Calculations with HSE06 in the unnamed plane-wave code provide the substitution energy, change in volume per atom and density of states near the Fermi level of 8 point defects in crystals that contain silicon, which are given in the table below.

```
crystal  crystal structure                      defect  substitution energy (eV)  change in volume (%)  DOS within 0.4 eV of the Fermi level (states/eV per atom)
Pt2Si               I4/mmm  Mn-doped, cell of 24 atoms                     2.453                −1.826                                                       0.15
CoSi2             fluorite  Ge-doped, cell of 24 atoms                     2.079                 3.685                                                       0.16
NiSi                 P2_13   C-doped, cell of 32 atoms                     3.919                −1.403                                                       0.20
PtSi                  Pnma  Zr-doped, cell of 32 atoms                     1.094                 1.397                                                       0.23
MnAl2Si           P6_3/mmc  Sn-doped, cell of 32 atoms                     1.170                 1.532                                                       0.28
Zr5Si3            P6_3/mcm  Ga-doped, cell of 32 atoms                     0.754                 0.501                                                       0.37
Mo5Si3              I4/mcm  Ga-doped, cell of 32 atoms                     0.757                 0.594                                                       0.45
Nb3Si                Pm-3n  Ge-doped, cell of 32 atoms                     0.205                 0.442                                                       0.84
```

Of the crystals listed, C-doped NiSi has the highest substitution energy, 3.919 eV, and Ge-doped Nb3Si the lowest, 0.205 eV. A tendency can be seen in the table: a higher substitution energy mostly comes with a lower density of states near the Fermi level. C-doped NiSi and Mn-doped Pt2Si form an exception: with substitution energy values of 3.919 eV and 2.453 eV, the density of states near the Fermi level of C-doped NiSi (0.20 states/eV per atom) is higher than that of Mn-doped Pt2Si (0.15 states/eV per atom).

The energies listed are for neutral defects, where atoms are exchanged with the pure elements.